We calculated the minimum optical phonon frequency and maximum zone-centre phonon frequency without LO shift of 8 crystals of space group P4/mmm that contain ruthenium with HSE06, using the unnamed code, and collected the results in the table.

```
crystal   min. optical phonon at Γ (cm⁻¹)  max. phonon at Γ, no LO shift (cm⁻¹)
Al3Cu2Ru                           117.06                                407.71
AlRu3W2                             88.24                                339.97
Ti5Ru3                              89.47                                362.49
Al2CuRu3                           114.39                                320.69
Al3Ni2Ru                           130.41                                403.00
Al4Ni3Ru                           157.83                                430.03
Al3Rh2Ru                           121.57                                404.70
Ti2CuRu                             97.63                                307.84
```

Compare the minimum optical phonon frequency and maximum zone-centre phonon frequency without LO shift columns: a higher minimum optical phonon frequency tends to go with a higher maximum zone-centre phonon frequency without LO shift. An exception is Al2CuRu3: its minimum optical phonon frequency is higher than that of Ti5Ru3 (114.39 cm⁻¹ against 89.47 cm⁻¹), yet its maximum zone-centre phonon frequency without LO shift is lower (320.69 cm⁻¹ against 362.49 cm⁻¹).